Formation energy, minimum optical phonon frequency and minimum direct gap of crystals of space group Imma: calculated values

The formation energy, minimum optical phonon frequency and minimum direct gap of 7 crystals of space group Imma were obtained from r2SCAN calculations performed with the unnamed plane-wave code and are collected in the table.

```
crystal	formation energy (eV/atom)	min. optical phonon at Γ (cm⁻¹)	minimum direct gap (eV)
PtSnSe4	-0.4509	59.95	0.68
PtSnS4	-0.5098	75.41	1.40
HfSnS4	-1.1116	36.35	0.76
GaInCdO4	-1.7616	99.18	1.71
InGaZnO4	-1.8496	91.42	2.29
MgGaInO4	-2.2188	97.69	2.93
YAlO3	-3.6227	103.24	4.96
```

The highest formation energy in the table is found for PtSnSe4 (-0.4509 eV/atom), and the lowest for YAlO3 (-3.6227 eV/atom). Crystals with a larger minimum direct gap tend to have a lower formation energy. Not every pair fits. For PtSnS4 the minimum direct gap is 1.40 eV and the formation energy is -0.5098 eV/atom. For HfSnS4 they are 0.76 eV and -1.1116 eV/atom. The formation energy of PtSnS4 is higher, although its minimum direct gap is larger. Averaged over the 4 crystals that contain oxygen, the formation energy is -2.3632 eV/atom. For the remaining crystals, the average is -0.6908 eV/atom.